## Crystals that contain aluminium: band gap, effective hole mass and effective electron mass

Using VASP 6.6.1 at the PBEsol level, the band gap, effective hole mass and effective electron mass were obtained for 9 crystals that contain aluminium. They are listed below. The mean atomic mass needs no calculation beyond the formula itself.

```
crystal,band gap (eV),hole mass (mₑ),electron mass (mₑ),mean atomic mass (u)
GaAlSb2 (Pm),0.4,0.08,0.04,85.06
Al2In3As4P (Cm),0.6,0.11,0.05,72.91
Al3Ga4As6P (I-4m2),1.0,0.17,0.09,60.02
AlIn3B2Sb3P3 (P31m),0.6,0.17,0.18,70.94
AlAgTe2 (P-4m2),0.6,0.20,0.09,97.51
Al5In2SbAsP5 (Cm),0.8,0.36,0.34,51.15
Y3AlGa3InN8 (C222),1.7,0.47,0.21,45.61
Na3AlSeC (Ima2),0.5,1.64,0.17,31.16
YAlN2 (R3m),1.8,2.16,0.25,35.98
```

The band gap and the effective electron mass tend to rise together. Al3Ga4As6P and AlIn3B2Sb3P3 go against this: Al3Ga4As6P has the larger band gap (1.0 eV against 0.6 eV), yet its effective electron mass is smaller (0.09 mₑ against 0.18 mₑ). The tendency also fails for Al2In3As4P and Na3AlSeC. Although Al2In3As4P has the larger band gap of the two (0.6 eV, against 0.5 eV for Na3AlSeC), its effective electron mass is smaller: 0.05 mₑ as opposed to 0.17 mₑ. The extremes of band gap are YAlN2 with 1.8 eV and GaAlSb2 with 0.4 eV.